Computed shear modulus, bulk modulus and effective electron mass of crystals that contain gallium

For each of 11 crystals that contain gallium, the shear modulus, bulk modulus and effective electron mass were calculated with PBE+D3(BJ) in CP2K and entered in the table below.

```
crystal    structure  shear modulus (GPa)  bulk modulus (GPa)  electron mass (mₑ)
GaCuCl4         P2/m                 9.19               24.25                0.67
GaPO4            I-4                18.59               26.64                0.56
GaAlP2           R3m                50.69               86.47                0.32
Al2GaInO6         R3               107.41              194.87                0.30
GaBSbAs          R3m                56.01               78.88                0.30
GaAlN2         P-4m2               111.43              188.17                0.25
GaInS2           R3m                20.98               33.96                0.16
AlGaInP3        Imm2                42.18               78.08                0.15
GaInSeS        P-6m2                18.47               31.90                0.11
Ga2TeSe        P-3m1                19.34               29.44                0.09
GaInSe2          R3m                16.52               26.80                0.07
```

The shear modulus and the bulk modulus broadly go together: crystals whose shear modulus is higher mostly have a higher bulk modulus. GaPO4 and GaInSeS do not fit the pattern. With 18.59 GPa, GaPO4 has a higher shear modulus than GaInSeS with 18.47 GPa, yet the bulk modulus of GaPO4 (26.64 GPa) is lower than that of GaInSeS (31.90 GPa).

GaAlN2 shows the highest shear modulus in the table (111.43 GPa), GaCuCl4 the lowest (9.19 GPa). A mean shear modulus of 77.93 GPa is found for the 4 crystals that contain aluminium, and of 22.73 GPa for the rest.